# Computed values of Young's modulus, elastic constant C44 and mean nearest-neighbour distance for crystals that contain titanium

The table lists the Young's modulus, elastic constant C44 and mean nearest-neighbour distance of 17 crystals that contain titanium, calculated with MACE-MPA-0+D3(BJ) in MACE.

| crystal | structure | Young's modulus (GPa) | C44 (GPa) | mean nearest-neighbour distance (Å) |
|---|---|---|---|---|
| ZrHfTiSiO8 | I-4m2 | 193 | 53 | 1.7928 |
| HfTiGe2O8 | I-4 | 217 | 58 | 1.8355 |
| Mg2TiGeO6 | R3 | 225 | 77 | 1.9067 |
| Li2TiTeO6 | R3 | 232 | 107 | 1.9294 |
| TiO2 | rutile | 258 | 110 | 1.9527 |
| SrTi2SnO6 | Fm-3m | 260 | 100 | 2.1232 |
| Sr2HfTiO6 | P4/mmm | 264 | 94 | 2.1405 |
| TiSnPb2O6 | Fm-3m | 95 | 16 | 2.1481 |
| BaTiO3 | cubic perovskite | 277 | 126 | 2.1691 |
| Ba2TiSnO6 | Fm-3m | 247 | 105 | 2.1730 |
| Ba2ZrTiO6 | Fm-3m | 236 | 94 | 2.1908 |
| Ba2TiPbO6 | P4/mmm | 197 | 74 | 2.1972 |
| TiNiCl6 | R3 | 23 | 3 | 2.3545 |
| TiNiGe | half-Heusler | 183 | 80 | 2.4229 |
| TiNiSn | half-Heusler | 146 | 53 | 2.5465 |
| TiSn2Se3S3 | P3m1 | 52 | 10 | 2.5706 |
| TiMnIrGe | F-43m | 229 | 120 | 2.5939 |

Of the crystals in the table, BaTiO3 has the highest elastic constant C44, 126 GPa, and TiNiCl6 the lowest elastic constant C44, 3 GPa. On the whole, a higher Young's modulus goes with a higher elastic constant C44. Sr2HfTiO6 and TiMnIrGe go against this tendency: Sr2HfTiO6 has the higher Young's modulus of the two (264 GPa against 229 GPa), yet its elastic constant C44, 94 GPa, is lower than that of TiMnIrGe, 120 GPa. The 3 crystals that contain nickel have a mean elastic constant C44 of 45 GPa, the others one of 82 GPa. These calculations leave open whether all the crystals can be made, and a number of them exist only on paper.